Table of density, lattice parameter c and volume per atom for crystals of space group I4_1/a

Here we list density, lattice parameter c and volume per atom for 11 crystals of space group I4_1/a. The calculations used CHGNet 0.3.0 and were run in the chgnet package. Unlike the other values, the mean atomic mass does not come from the calculations. It is fixed by the formula.

```
crystal  density (g/cm³)  mean atomic mass (u)   c (Å)  volume per atom (Å³)
LuBiO4             9.486                    75  11.123                13.069
HfNbO4             8.283                    56  10.430                11.207
HfGeO4             8.248                    53  10.624                10.573
LaNbO4             5.646                    49  11.706                14.501
LuVO4              6.901                    48  11.132                11.627
HfSiO4             7.573                    45  10.553                 9.889
GeSnO4             6.515                    43  10.850                10.847
ZrGeO4             5.793                    38  10.720                10.885
SnSiO4             5.756                    35  10.780                10.134
CaMoO4             4.070                    33  11.556                13.602
Li4HN              1.216                     7   9.848                 9.731
```

Sorting by lattice parameter c roughly sorts by volume per atom too. Crystals with a larger lattice parameter c mostly have a larger volume per atom. SnSiO4 is an exception. Its lattice parameter c is larger than that of HfNbO4 (10.780 Å against 10.430 Å). Yet its volume per atom is smaller: 10.134 Å³ against 11.207 Å³. The largest volume per atom belongs to LaNbO4 (14.501 Å³). The smallest volume per atom belongs to Li4HN (9.731 Å³).